**Crystals of the Cu3Au type: longitudinal speed of sound and volume per atom**

The table lists longitudinal speed of sound and volume per atom for 10 crystals of the Cu3Au type. All values were calculated with PBE in GPAW.

| crystal | longitudinal speed of sound (km/s) | volume per atom (Å³) |
|---|---|---|
| LuTl3 | 2.271 | 26.617 |
| LuIn3 | 3.125 | 24.364 |
| LuGa3 | 3.757 | 18.745 |
| MnZn3 | 4.499 | 13.825 |
| LuAl3 | 5.335 | 18.418 |
| TaIr3 | 5.380 | 15.061 |
| NbRh3 | 6.284 | 14.787 |
| PdRu3 | 6.328 | 14.075 |
| Co3Mo | 6.789 | 11.579 |
| ZrAl3 | 6.804 | 17.277 |

Volume per atom and longitudinal speed of sound tend to move in opposite directions. Where the volume per atom is larger, the longitudinal speed of sound is usually lower. Compare ZrAl3 with MnZn3. ZrAl3 has the larger volume per atom: 17.277 Å³ against 13.825 Å³. Its longitudinal speed of sound is higher, though: 6.804 km/s against 4.499 km/s. MnZn3 and PdRu3 have nearly the same volume per atom: 13.825 Å³ and 14.075 Å³. Their longitudinal speed of sound differs clearly: 4.499 km/s against 6.328 km/s. The volume per atom ranges from 11.579 Å³ for Co3Mo to 26.617 Å³ for LuTl3. The volumes here come from PBE. They are usually slightly too large, so the densities are slightly too low.